Films that contain silicon: density of states near the Fermi level and work function

Below are the density of states near the Fermi level and work function of 12 films that contain silicon. All values were calculated at the RPBE level with VASP 6.6.1. These values refer to structures relaxed beforehand with PBE.

\begin{tabular}{lrrrr}
\hline
crystal & crystal structure & film & DOS within 0.2 eV of the Fermi level (states/eV per atom) & work function (eV) \\
\hline
FeSi2(111) & fluorite & 12.4 Å & 0.814 & 4.905 \\
Ni2SiGe(110) & Pmm2 & 9.1 Å & 0.289 & 4.526 \\
RhSi(001) & P2\_1/c & 7.7 Å & 0.393 & 4.479 \\
NiPtSi2(100) & Pmn2\_1 & 3.5 Å & 0.634 & 4.457 \\
TiSi2(100) & Cmcm & 8.9 Å & 0.583 & 4.381 \\
VW2Si6(001) & Fmmm & 6.8 Å & 0.741 & 4.341 \\
HfCoNiSi2(100) & I-4m2 & 7.5 Å & 0.788 & 4.319 \\
HfNi2Si2(100) & I4/mmm & 3.8 Å & 0.567 & 4.302 \\
TiMoSi4(110) & F222 & 6.1 Å & 0.609 & 4.138 \\
TiTaSi3Ge(100) & C2 & 8.5 Å & 0.531 & 4.122 \\
TiSiGe(001) & C2/c & 10.9 Å & 0.657 & 3.775 \\
LaNiSi(100) & I4\_1md & 10.5 Å & 0.774 & 3.254 \\
\hline
\end{tabular}

Within this table, knowing the work function of a crystal tells one little about its density of states near the Fermi level. Although the work function is almost identical for RhSi(001) (4.479 eV) and NiPtSi2(100) (4.457 eV), the density of states near the Fermi level differs markedly: 0.393 states/eV per atom against 0.634 states/eV per atom.